The following table gives calculated values of estimated Vickers hardness and elastic constant C13 for 18 crystals that contain aluminium. The calculations were carried out in UPET 0.3.1 at the PET-MAD-S 1.6 level.

```
crystal,structure,estimated Vickers hardness (GPa),C13 (GPa)
AlGa4N5,I-4,17,148.76
AlIn2N3,I-4m2,12,131.14
Al5GaP2N4,P3m1,11,99.56
AlInB2P4,R3m,8,61.67
Al3AsP2,I-4m2,7,54.85
AlIn2As2P,I-4m2,5,50.70
AlGa2As2N,P3m1,6,49.46
Al4P3N,R3m,8,49.26
AlGa2As3,I-4m2,6,47.26
Al2GaSb2As,I-4m2,5,41.51
Al2Ga2InP5,R3m,7,37.68
AlP,wurtzite,7,36.69
AlInAs2,R3m,5,35.14
GaAlP2,P3m1,7,34.90
Al5As3P2,R3m,6,34.78
AlGaIn2Sb4,I-42m,4,34.74
GaAlAs2,P3m1,6,29.12
AlGa2Sb2P,P3m1,5,28.91
```

On the whole, the estimated Vickers hardness is higher where the elastic constant C13 is higher, even if not every pair of crystals follows this pattern. One pair that departs from this trend is AlIn2As2P and GaAlP2. Although the elastic constant C13 of AlIn2As2P is higher (50.70 GPa compared with 34.90 GPa), its estimated Vickers hardness of 5 GPa is lower than the 7 GPa found for GaAlP2.